# Crystals that contain boron, mean nearest-neighbour distance and maximum atomic spin moment

The 13 crystals that contain boron in the table are listed with their mean nearest-neighbour distance and maximum atomic spin moment. These were obtained from calculations with PBEsol in VASP 6.6.1.

```
crystal            mean nearest-neighbour distance (Å)  max. spin moment of an atom (μB)
Ni20Sn3B6 (Fm-3m)                               2.1318                             0.048
MnFeB (Ima2)                                    2.0991                             0.786
CoNi2PtB2 (Fmm2)                                2.1459                             0.807
CoPtB (Fmmm)                                    2.2407                             1.043
Fe6CoNiB8 (Pm)                                  1.9490                             1.220
MnCoB2 (Pmn2_1)                                 1.9587                             1.653
FeCoNi6B4 (Amm2)                                2.1009                             1.660
MnFe7B4 (Cmm2)                                  2.1111                             1.721
Mn2AlB (Pmn2_1)                                 2.0914                             2.030
FeCo2B (Pnma)                                   2.0349                             2.265
SmB3O6 (C2/c)                                   1.4830                             4.981
GdB12 (Fm-3m)                                   1.7995                             6.716
GdB3C3 (R3m)                                    1.6649                             6.734
```

In the table, GdB3C3 has the largest maximum atomic spin moment, at 6.734 μB, and Ni20Sn3B6 has the smallest maximum atomic spin moment, at 0.048 μB. A larger maximum atomic spin moment generally goes with a smaller mean nearest-neighbour distance. An exception: MnFe7B4, with a larger maximum atomic spin moment than Fe6CoNiB8 (1.721 μB against 1.220 μB), has a mean nearest-neighbour distance of 2.1111 Å, which is larger than the 1.9490 Å of Fe6CoNiB8. Of the crystals in the table, 4 contain nickel. Their mean maximum atomic spin moment is 0.934 μB, against 3.103 μB for the remaining ones.